# Table of lattice parameter a, minimum optical phonon frequency and maximum zone-centre phonon frequency without LO shift for crystals with the wurtzite structure

The 6 crystals with the wurtzite structure in this table are compared by lattice parameter a, minimum optical phonon frequency and maximum zone-centre phonon frequency without LO shift. The calculations used BLYP and were run in VASP 6.6.1.

```
crystal   a (Å)  min. optical phonon at Γ (cm⁻¹)  max. phonon at Γ, no LO shift (cm⁻¹)
InP      4.2864                            54.14                                 295.4
AlSb     4.4644                            53.21                                 298.3
GaP      3.9492                            82.57                                 337.1
AlP      3.9264                           116.48                                 412.4
AlN      3.1447                           244.93                                 708.8
BP       3.2323                           227.57                                 770.8
```

The order of the crystals by lattice parameter a is the exact reverse of their order by minimum optical phonon frequency, without exception. Of the crystals listed, AlSb has the largest lattice parameter a, 4.4644 Å, and AlN has the smallest, 3.1447 Å.